**Calculated transverse speed of sound, volume per atom and elastic constant C13 of crystals that contain copper**

I've put the transverse speed of sound, volume per atom and elastic constant C13 of 15 crystals that contain copper into the table below. The figures come from EAM calculations run in LAMMPS.

```
crystal    structure  transverse speed of sound (km/s)  volume per atom (Å³)  C13 (GPa)
Co2Ni3Cu3       P4mm                               2.7                11.320        122
Co3Cu          P-6m2                               2.7                11.290         97
CoCu2         I4/mmm                               2.5                11.604        106
CoCu3       P6_3/mmc                               2.5                11.754         69
CoCu5         P4/mmm                               2.4                11.710        114
NiCu6Pt       P4/mmm                               2.3                11.634        125
TaCu2         P6/mmm                               2.1                13.715         88
AlCuAg2         P3m1                               2.0                15.826         73
Co3Cu3Pt2       P4mm                               2.0                11.854        157
CoCuPt          P3m1                               1.9                12.426        112
CoCu6Ag       P4/mmm                               1.8                12.624        105
NiCu2Ag         P4mm                               1.8                13.340        112
Cu2Ag3        P4/nmm                               1.7                15.292        109
Cu3Au5        I4/mmm                               1.6                14.633        202
Cu2Pb         I4/mmm                               1.5                17.846         73
```

There is a general tendency for the volume per atom to be smaller where the transverse speed of sound is higher. TaCu2 has a higher transverse speed of sound than CoCuPt (2.1 km/s against 1.9 km/s), but its volume per atom, 13.715 Å³, is larger than that of CoCuPt, 12.426 Å³.

The mean volume per atom is 11.823 Å³ for the 8 crystals that contain cobalt and 14.612 Å³ for all the others. Cu2Pb has the largest volume per atom in the table, at 17.846 Å³, and Co3Cu the smallest, at 11.290 Å³.